## Lattice parameter a and elastic constant C11 for crystals of space group P2_13 that contain silicon

The table lists 6 crystals of space group P2_13 that contain silicon. For each, it gives the lattice parameter a and elastic constant C11. The values were calculated with PET-MAD-S 1.6 in UPET.

| crystal | a (Å) | C11 (GPa) |
|---|---|---|
| PdSi | 4.8375 | 171 |
| NiSi | 4.4706 | 177 |
| RuSi | 4.7168 | 220 |
| IrSi | 4.7428 | 299 |
| CoSi | 4.3780 | 369 |
| FeSi | 4.4086 | 375 |

A larger lattice parameter a generally went with a lower elastic constant C11. This was a tendency, not a strict rule. Compare IrSi with NiSi. The lattice parameter a of IrSi was 4.7428 Å, that of NiSi was 4.4706 Å. The elastic constant C11 came to 299 GPa and 177 GPa. So the elastic constant C11 of IrSi was higher, against the tendency. The elastic constant C11 ranged from 171 GPa for PdSi to 375 GPa for FeSi.